The table covers 9 films that contain oxygen. Their mean nearest-neighbour distance and ionisation energy were not measured but calculated, using PBEsol as implemented in Quantum ESPRESSO.

```
crystal        crystal structure                     film  mean nearest-neighbour distance (Å)  ionisation energy (eV)
Na3PN2O6(010)               Imm2                   15.7 Å                               1.6099                     5.2
GaPN2O(010)                   Cm                    8.8 Å                               1.6360                     7.2
Si3SeO5(110)                   –  11 Å, Se at the surface                               1.6715                     6.5
YVO4(001)                 I4_1/a                    5.6 Å                               1.7962                     7.3
ScAlO3(100)                 C2/m                   12.3 Å                               1.8292                     6.5
InCu3O2(0001)               R-3m                    6.5 Å                               1.9157                     4.8
YTaO4(010)                  P2/c                    5.4 Å                               1.9419                     7.7
GaInO3(0001)                 R-3                   18.8 Å                               1.9861                     6.2
CdSnO3(11-20)                R-3                    8.2 Å                               2.0664                     6.9
```

The ionisation energy ranged from 4.8 eV for InCu3O2(0001) to 7.7 eV for YTaO4(010). Across these crystals, the mean nearest-neighbour distance and the ionisation energy varied without any clear relation to each other.